For 10 crystals of space group P3m1, the table gives the band gaps. These are calculated values, obtained with HSE06 in PySCF 2.15.1. The crystal structures used here had been relaxed beforehand with PBEsol. The mean atomic mass is fixed by the composition, so it is given here without any calculation.

```
crystal    mean atomic mass (u)  band gap (eV)
Ge7Sn                      78.4          0.000
GaAlN2                     31.2          4.130
ZnCdTe2                   108.2          1.457
Ga2AsP                     61.3          1.560
In2AsP                     83.9          0.673
SiGe5Sn2                   78.6          0.000
CdHgTeS                   118.2          0.000
Al2GaInP4                  45.3          1.939
GaInSbP                    84.3          0.000
Al2AsP                     40.0          2.445
```

A clear trend appears in Al2AsP 2.445 eV, Ga2AsP 1.560 eV, In2AsP 0.673 eV: as one element moves down its group, the band gap goes down at each step. In most of the table, the mean atomic mass falls as the band gap rises, so that a larger band gap tends to come with a lower mean atomic mass.

ZnCdTe2 and Ge7Sn go against the tendency. Although the band gap of ZnCdTe2 is larger (1.457 eV versus 0.000 eV), its mean atomic mass is higher than that of Ge7Sn (108.2 u versus 78.4 u). If we take the 3 crystals that contain aluminium, their band gap averages 2.838 eV. For the rest of the table the average is 0.527 eV.